### Formation energy, density and volume per atom of crystals of three elements

This table gives calculated values of the formation energy, density and volume per atom for 11 crystals of three elements, obtained with PBE+D3(BJ) in VASP. Unlike the calculated properties, the mean atomic mass requires nothing beyond the formula.

```json
[
  {"crystal": "Mo2Te3Se (P3m1)", "formation energy (eV/atom)": -0.3544, "mean atomic mass (u)": 108.9, "density (g/cm³)": 7.88, "volume per atom (Å³)": 23.0},
  {"crystal": "ZrPt2Se6 (P-3m1)", "formation energy (eV/atom)": -0.6973, "mean atomic mass (u)": 106.1, "density (g/cm³)": 8.22, "volume per atom (Å³)": 21.4},
  {"crystal": "VGaTe4 (P2/m)", "formation energy (eV/atom)": -0.1738, "mean atomic mass (u)": 105.2, "density (g/cm³)": 6.83, "volume per atom (Å³)": 25.6},
  {"crystal": "TaMoSe4 (P-3m1)", "formation energy (eV/atom)": -0.7279, "mean atomic mass (u)": 98.8, "density (g/cm³)": 7.98, "volume per atom (Å³)": 20.6},
  {"crystal": "ReWS4 (Cm)", "formation energy (eV/atom)": -0.6646, "mean atomic mass (u)": 83.0, "density (g/cm³)": 8.02, "volume per atom (Å³)": 17.2},
  {"crystal": "Mo2Se3S (Pmn2_1)", "formation energy (eV/atom)": -0.7588, "mean atomic mass (u)": 76.8, "density (g/cm³)": 6.67, "volume per atom (Å³)": 19.1},
  {"crystal": "SnSeS (R3m)", "formation energy (eV/atom)": -0.2030, "mean atomic mass (u)": 76.6, "density (g/cm³)": 5.63, "volume per atom (Å³)": 22.6},
  {"crystal": "BiSbS4 (P-6m2)", "formation energy (eV/atom)": -0.0236, "mean atomic mass (u)": 76.5, "density (g/cm³)": 5.62, "volume per atom (Å³)": 22.6},
  {"crystal": "Mo2SeS3 (Pmm2)", "formation energy (eV/atom)": -0.9214, "mean atomic mass (u)": 61.2, "density (g/cm³)": 5.68, "volume per atom (Å³)": 17.9},
  {"crystal": "CdCuO2 (P2_1/m)", "formation energy (eV/atom)": -0.7362, "mean atomic mass (u)": 52.0, "density (g/cm³)": 6.74, "volume per atom (Å³)": 12.8},
  {"crystal": "MoPF (P-6m2)", "formation energy (eV/atom)": -0.5819, "mean atomic mass (u)": 48.6, "density (g/cm³)": 5.54, "volume per atom (Å³)": 14.6}
]
```

The density is highest for ZrPt2Se6 (8.22 g/cm³) and lowest for MoPF (5.54 g/cm³). In most of the table, where the density is higher, the mean atomic mass is higher as well. CdCuO2 and SnSeS run against this tendency. Although the density of CdCuO2 is higher, 6.74 g/cm³ as against 5.63 g/cm³, its mean atomic mass (52.0 u) is lower than that of SnSeS (76.6 u). Compared with CdCuO2, SnSeS has heavier atoms and nevertheless a lower density. This is explained by the volume per atom, which is 22.6 Å³ for SnSeS and 12.8 Å³ for CdCuO2. In the ratio of mass to volume, the volume difference dominates. Another exception is ReWS4. Its density of 8.02 g/cm³ is higher than the 7.88 g/cm³ of Mo2Te3Se, yet its mean atomic mass, 83.0 u, is lower than that of Mo2Te3Se (108.9 u). Compare VGaTe4 and CdCuO2. Their densities, 6.83 g/cm³ and 6.74 g/cm³, are close, while their mean atomic masses, 105.2 u and 52.0 u, differ markedly.